Screening crystals of space group F-43m by formation energy, effective electron mass, minimum direct gap and volume per atom

For each of 7 crystals of space group F-43m, we calculated the formation energy, effective electron mass, minimum direct gap and volume per atom with PBEsol, using GPAW 26.7.0.

| crystal | formation energy (eV/atom) | electron mass (mₑ) | minimum direct gap (eV) | volume per atom (Å³) |
|---|---|---|---|---|
| Mg4ZrSnO8 | -2.67 | 0.33 | 2.63 | 11.37 |
| BaSrHfTiO6 | -3.29 | 0.60 | 2.47 | 13.18 |
| MgSc4ZnS8 | -1.74 | 0.35 | 0.88 | 20.60 |
| SnSiO4 | -1.98 | 0.47 | 2.98 | 22.48 |
| HfSiO4 | -2.98 | 0.65 | 4.90 | 23.36 |
| CsRbTlBiCl6 | -1.45 | 0.26 | 1.64 | 35.76 |
| CsRbTeI6 | -1.03 | 0.23 | 1.50 | 42.98 |

Mg4ZrSnO8 and CsRbTeI6 mark the lower and upper limits of the volume per atom, with 11.37 Å³ and 42.98 Å³ respectively. Where the formation energy is higher, the volume per atom is usually larger too.

The trend has exceptions. MgSc4ZnS8 has a higher formation energy than HfSiO4 (-1.74 eV/atom against -2.98 eV/atom), yet its volume per atom, 20.60 Å³, is smaller than that of HfSiO4, 23.36 Å³. Averaged over the 4 crystals that contain oxygen, the volume per atom is 17.60 Å³. For the remaining crystals the mean is 33.11 Å³.